# Reading a table of surface energy, electron affinity and ionisation energy for films that contain antimony

We calculated the surface energy, electron affinity and ionisation energy of 15 films that contain antimony with PBEsol, running the calculations in Quantum ESPRESSO. The table gathers the results.

| crystal | crystal structure | film | surface energy (J/m²) | electron affinity (eV) | ionisation energy (eV) |
|---|---|---|---|---|---|
| Sb3N5(001) | Cmcm | 10.4 Å | 1.6 | 5.532 | 5.81 |
| IrSbTe(100) | Pca2_1 | 9.6 Å | 1.2 | 4.706 | 4.76 |
| Al4SbAs2P(11-20) | R3m | 6.1 Å | 0.8 | 5.139 | 5.16 |
| AlGa2SbP2(11-20) | P3m1 | 6.0 Å | 0.7 | 4.944 | 5.13 |
| Al2GaSbAs2(11-20) | P3m1 | 6.2 Å | 0.7 | 4.982 | 5.10 |
| In6SbAs5(010) | Cm | 6.5 Å | 0.6 | 4.560 | 4.74 |
| AlIn2SbAs2(010) | Imm2 | 8.7 Å | 0.6 | 4.026 | 4.70 |
| Al2SbAs(11-20) | P3m1 | 8.4 Å | 0.6 | 3.899 | 5.18 |
| Al4InSb5(11-20) | R3m | 8.8 Å | 0.6 | 4.157 | 4.84 |
| ZnSnSb2(110) | I-42d | 8.9 Å | 0.5 | 4.468 | 4.52 |
| AlGaInSb3(11-20) | P3m1 | 6.6 Å | 0.5 | 4.703 | 4.73 |
| GaIn2Sb3(11-20) | P3m1 | 6.8 Å | 0.5 | 4.537 | 4.62 |
| InSb(110) | zinc blende | 13.9 Å | 0.4 | 3.995 | 4.51 |
| GaInSbN(11-20) | R3m | 7.8 Å | 0.3 | 4.370 | 4.47 |
| LiSbBr2F2(100) | Pmn2_1 | 3.9 Å | 0.1 | 3.776 | 6.80 |

Scanning the electron affinity column, you will find the largest value for Sb3N5(001), at 5.532 eV, and the smallest for LiSbBr2F2(100), at 3.776 eV. There is a tendency here, though not a strict law. A higher surface energy generally goes with a larger electron affinity. Al2SbAs(11-20) and GaInSbN(11-20) run against this tendency. Al2SbAs(11-20) has the higher surface energy of the two (0.6 J/m² and 0.3 J/m²), while its electron affinity is smaller (3.899 eV and 4.370 eV).